**Band gaps of crystals that contain nitrogen**

This table contains calculated values of the band gaps for 7 crystals that contain nitrogen. The calculations were made with r2SCAN+rVV10 in VASP. Structures relaxed beforehand with rVV10 were used. Unlike the other values, the mean atomic mass is obtained from the formula alone.

| crystal | band gap (eV) | mean atomic mass (u) |
|---|---|---|
| BN (P6_3/mmc) | 4.2 | 12 |
| AlB5N6 (P-6m2) | 3.7 | 14 |
| AlBN2 (P-6m2) | 2.9 | 16 |
| AlBN2 (Pmma) | 2.8 | 16 |
| MnBN2 (P-6m2) | 0.0 | 23 |
| AlGaBN3 (P-3m1) | 1.7 | 25 |
| CoC2S2N2 (C2/m) | 0.0 | 25 |

Where the band gap is larger, the mean atomic mass is usually lower. An exception is AlGaBN3: its band gap is larger than that of MnBN2 (1.7 eV against 0.0 eV), yet its mean atomic mass is higher (25 u against 23 u).